Crystals of the WC type, calculated mean nearest-neighbour distance and lattice parameter c

Calculated mean nearest-neighbour distance and lattice parameter c of 10 crystals of the WC type (PBEsol, VASP 6.6.1).

```
crystal  mean nearest-neighbour distance (Å)  c (Å)
LiIr                                    2.64   4.36
RuOs                                    2.65   4.28
FeCu                                    2.47   4.23
CoPd                                    2.59   4.19
CoCu                                    2.46   4.17
TiRh                                    2.64   4.13
TiCo                                    2.49   3.76
MoN                                     2.17   2.83
GeC                                     2.23   2.75
GaN                                     2.16   2.66
```

On the whole, the lattice parameter c is larger where the mean nearest-neighbour distance is larger. The trend does not hold for TiRh and FeCu. TiRh has the larger mean nearest-neighbour distance, 2.64 Å against 2.47 Å, but its lattice parameter c is smaller, 4.13 Å against 4.23 Å. The largest mean nearest-neighbour distance belongs to RuOs, at 2.65 Å. The smallest mean nearest-neighbour distance belongs to GaN, at 2.16 Å.